Using VASP 6.6.1 with PBE, I obtained formation energies for 7 crystals that contain zirconium. These are listed in the table. I did not calculate the mean atomic mass. It is taken from the formula of each crystal.

```
crystal    structure  formation energy (eV/atom)  mean atomic mass (u)
Zr2Al3In3      P-4m2                       -0.25                  76.0
ZrWSi          P-62m                       -0.54                 101.0
ZrGa2           Cmmm                       -0.57                  76.9
ZrWS4             C2                       -0.66                  67.2
Sr2ZrHfS6      P-3m1                       -1.66                  63.7
Sc7ZrN8        Fm-3m                       -1.93                  32.4
ZrHfO4          C2/m                       -3.43                  55.6
```

In most cases I see a higher mean atomic mass go along with a higher formation energy. This does not hold for Zr2Al3In3 and ZrWSi. Although Zr2Al3In3 has the higher formation energy (-0.25 eV/atom against -0.54 eV/atom), its mean atomic mass of 76.0 u is lower than that of ZrWSi, 101.0 u. I find the highest formation energy for Zr2Al3In3 (-0.25 eV/atom) and the lowest for ZrHfO4 (-3.43 eV/atom).